8 crystals that contain tin. Columns: density, density of states near the Fermi level and volume per atom. Values calculated with PBEsol+SOC, run in VASP 6.6.1. Mean atomic mass is not a calculated result. It follows from the formula.

| crystal | density (g/cm³) | mean atomic mass (u) | DOS within 0.2 eV of the Fermi level (states/eV per atom) | volume per atom (Å³) |
|---|---|---|---|---|
| Ge3Sn (P-4m2) | 5.4 | 84 | 0.058 | 25.9 |
| LuAuSn (half-Heusler) | 11.6 | 164 | 0.082 | 23.4 |
| Ge3Sn (P3m1) | 5.4 | 84 | 0.092 | 25.9 |
| Sn2C (antifluorite) | 6.8 | 83 | 0.276 | 20.4 |
| MgAuSn (half-Heusler) | 8.6 | 113 | 0.339 | 21.9 |
| PtSn (NiAs type) | 13.0 | 157 | 0.373 | 20.0 |
| GeSn (I-4m2) | 7.0 | 96 | 0.426 | 22.7 |
| CoCuAgSn (Pmmm) | 10.0 | 87 | 0.644 | 14.5 |

Crystals with a higher density of states near the Fermi level mostly have a smaller volume per atom. GeSn vs Sn2C: the density of states near the Fermi level of GeSn is higher (0.426 states/eV per atom vs 0.276 states/eV per atom), its volume per atom larger (22.7 Å³ vs 20.4 Å³). Contrary to the trend. CoCuAgSn has the highest density of states near the Fermi level in the table, 0.644 states/eV per atom. Ge3Sn (P-4m2) has the lowest, 0.058 states/eV per atom.